Listed below are 7 point defects in crystals that contain sulfur with their defect formation energy and density of states near the Fermi level. All values were computed with r2SCAN using GPAW 26.7.0.

| crystal | crystal structure | defect | defect formation energy (eV) | DOS within 0.4 eV of the Fermi level (states/eV per atom) |
|---|---|---|---|---|
| NbS | NiAs type | C interstitial, cell of 37 atoms | 2.6 | 0.552 |
| Co2NiS4 | spinel | S-on-Ni antisite, cell of 28 atoms | 3.4 | 0.545 |
| CuS | P6_3/mmc | S vacancy (4-fold site), cell of 35 atoms | 2.0 | 0.470 |
| TaTeS | F-43m | Ta interstitial, cell of 25 atoms | -1.1 | 0.383 |
| CoS2 | Pa-3 | Co vacancy, cell of 23 atoms | 1.6 | 0.302 |
| Zr2CS | P6_3/mmc | Zr vacancy, cell of 31 atoms | 4.6 | 0.241 |
| Sb2AsS2 | C2/m | As interstitial, cell of 31 atoms | 2.5 | 0.121 |

The Zr vacancy in Zr2CS has the highest defect formation energy in the table, 4.6 eV. The lowest is that of the Ta interstitial in TaTeS, -1.1 eV. No clear relation between density of states near the Fermi level and defect formation energy appears in this table.

The defects are neutral. Their energies refer to atoms exchanged with the pure elements.